Calculated formation energies of crystals that contain indium

The entries in the table are the formation energies of 12 crystals that contain indium, computed with PBE in VASP. No calculation enters the mean atomic mass. It follows from the formula of each crystal.

```
crystal	structure	formation energy (eV/atom)	mean atomic mass (u)
In2B2SbN3	Amm2	0.24	52
InBSbAs	Pm	0.24	81
Ga2In2SbN3	P1	0.11	67
ZnIn6GeN8	P3m1	0.07	59
Al3In2Bi5	R3m	0.06	136
In2AuSb3	P-3m1	-0.02	132
AlGaIn4Sb6	Pm	-0.13	107
AlIn2B5N8	P3m1	-0.27	26
Dy6InCo2	Immm	-0.28	134
Sc2GaIn3N6	P4mm	-0.42	49
Ca2In2NiRh	P2_1/m	-0.43	79
InCuO2	P4mm	-0.71	53
```

If the crystals are sorted by formation energy, their mean atomic mass shows no clear pattern. Taking the 5 crystals that contain antimony as one group and the rest as another, the mean formation energy comes to 0.09 eV/atom and -0.28 eV/atom. Not all of these crystals are necessarily possible to make, and calculations like these do not settle the matter. Some of them exist only on paper.